Calculated distance to the site's neighbours and substitution energy of point defects in crystals that contain nickel

Each row is one of 10 point defects in crystals that contain nickel. The columns give the distance to the site's neighbours and substitution energy. These were calculated in Quantum ESPRESSO with PBEsol.

```
crystal	crystal structure	defect	mean distance to neighbours (Å)	substitution energy (eV)
CsRbNiF6	F-43m	K-doped, cell of 36 atoms	3.047	0.13
TaNi5	F-43m	Fe-doped, cell of 24 atoms	2.732	0.56
Al4Ni3Cu	P4/mmm	Pt-doped, cell of 32 atoms	2.583	-0.64
AlNi	CsCl type	Ga-doped, cell of 32 atoms	2.481	0.50
Al4CoNiRu2	R-3m	Mn-doped, cell of 32 atoms	2.473	1.32
Co2NiSi6	P-3m1	Zn-doped, cell of 36 atoms	2.446	2.72
NiSi2	fluorite	Ga-doped, cell of 24 atoms	2.386	-0.11
CoNiSi4	R-3m	Ru-doped, cell of 24 atoms	2.382	0.92
Ta6Ni16Si7	Fm-3m	Ge-doped, cell of 29 atoms	2.286	1.18
CoNiB2	C2/m	Mn-doped, cell of 24 atoms	2.090	-0.61
```

Knowing the distance to the site's neighbours does not help to predict the substitution energy in this set. The distance to the site's neighbours ranges from 2.090 Å for Mn-doped CoNiB2 to 3.047 Å for K-doped CsRbNiF6. The mean distance to the site's neighbours is 2.348 Å for the crystals that contain cobalt. There are 4 of them. The mean for all other crystals is 2.586 Å. The defects are neutral. Their energies are for atoms exchanged with the pure elements.